Listed below are the band gaps of 7 crystals that contain silver, as calculated with PBE0@PBE in GPAW 26.7.0. These calculations start from structures that had already been relaxed with r2SCAN. No calculation is needed for the mean atomic mass, which follows from the formula alone.

| crystal | structure | band gap (eV) | mean atomic mass (u) |
|---|---|---|---|
| NbAgN2 | R-3m | 2.6 | 57.20 |
| Ag3PS4 | Pmn2_1 | 3.0 | 60.35 |
| ZnAg2SnS4 | I-4 | 2.3 | 66.01 |
| Na3Ag3As2 | R-3m | 1.4 | 67.80 |
| AgCl | zinc blende | 3.5 | 71.66 |
| K3Ag3As2 | R-3m | 2.5 | 73.84 |
| Rb3Ag3As2 | R-3m | 2.6 | 91.23 |

Sorting the entries by band gap does not put them in any recognisable order of mean atomic mass.